The following table contains calculated net spin moment per atom and mean nearest-neighbour distance for 13 crystals that contain cobalt. The calculations were done with PBE in VASP.

```
crystal     structure  net moment per atom (μB)  mean nearest-neighbour distance (Å)
Mg2Co3GeO6       P3m1                      0.75                                2.139
MnFe2CoNi8     P4/mmm                      1.28                                2.493
CoNi2Pt          Pmmm                      0.86                                2.499
CoPt             C2/m                      1.13                                2.593
BaSrCoNiO5       Pmmm                      0.48                                2.064
Co2Ir            C2/c                      1.14                                2.559
GdCo2SiGe        I4mm                      1.42                                2.442
Ti6Al7Co3        Pmm2                      0.05                                2.655
Co2PtRh          R-3m                      1.17                                2.623
Nb3CoAgMo3         R3                      0.17                                2.548
FeCoB            Pbcm                      1.00                                2.132
Co4NiCu            Cm                      1.19                                2.448
EuAl9Co2       P6/mmm                      0.58                                2.510
```

I obtain the largest mean nearest-neighbour distance for Ti6Al7Co3, with 2.655 Å, and the smallest for BaSrCoNiO5, with 2.064 Å. For these crystals, knowing the mean nearest-neighbour distance says little about the net spin moment per atom. Co2Ir and Nb3CoAgMo3 have nearly the same mean nearest-neighbour distance (2.559 Å and 2.548 Å), but clearly different net spin moments per atom (1.14 μB and 0.17 μB).